For 8 crystals of space group Pmm2 that contain phosphorus, the table lists band gaps. These are calculated values, obtained with r2SCAN in VASP 6.6.1. I should mention that the crystal structures were relaxed beforehand with PBEsol, not with the method used here. The mean atomic mass follows from the formula alone and needs no calculation of this kind.

| crystal | band gap (eV) | mean atomic mass (u) |
|---|---|---|
| GaIn3SbP3 | 0.22 | 78.61 |
| Ga3InSbAs2P | 0.58 | 78.32 |
| GaIn3As2P2 | 0.65 | 78.25 |
| Zn3SbP | 0.00 | 69.77 |
| AlGaIn2As2P2 | 1.19 | 67.27 |
| AlInAsP | 1.49 | 61.92 |
| Al3GaAs3P | 1.68 | 50.80 |
| Al2InBP4 | 0.85 | 37.94 |

Broadly, the higher the mean atomic mass, the smaller the band gap, though the rule is not strict. Take Ga3InSbAs2P and Zn3SbP, which do not fit: the mean atomic mass of Ga3InSbAs2P is higher (78.32 u, against 69.77 u for Zn3SbP), whilst its band gap is larger (0.58 eV, against 0.00 eV). Of all the crystals here, Al3GaAs3P has the largest band gap (1.68 eV) and Zn3SbP the smallest (0.00 eV).

Whether all of these crystals can be made is not something calculations like these can settle. Some of them exist only on paper.